### Crystals of space group Pmmm that contain copper and their calculated lattice parameter a, formation energy and lattice parameter b

The table below lists the lattice parameter a, formation energy and lattice parameter b of 6 crystals of space group Pmmm that contain copper, as calculated with LDA in CP2K 2026.2.

```
crystal	a (Å)	formation energy (eV/atom)	b (Å)
ZnGaCu	2.63	-0.001	4.1325
GaCdCu	2.77	0.023	4.0944
AlGaCu	2.87	-0.028	4.0048
MgZnCu2O4	2.97	-1.437	4.1666
ZnCu3O4	2.97	-0.847	4.1349
Mg2ZnCuO4	2.98	-1.968	4.1634
```

Comparing the columns shows that a smaller lattice parameter a mostly accompanies a higher formation energy, even if the pattern has exceptions. The tendency does not hold for GaCdCu and ZnGaCu. Here the crystal with the higher formation energy is GaCdCu (0.023 eV/atom against -0.001 eV/atom), but the lattice parameter a of GaCdCu (2.77 Å) is larger than that of ZnGaCu (2.63 Å). The 3 crystals that contain oxygen have a mean lattice parameter a of 2.97 Å, while the remaining crystals average 2.76 Å.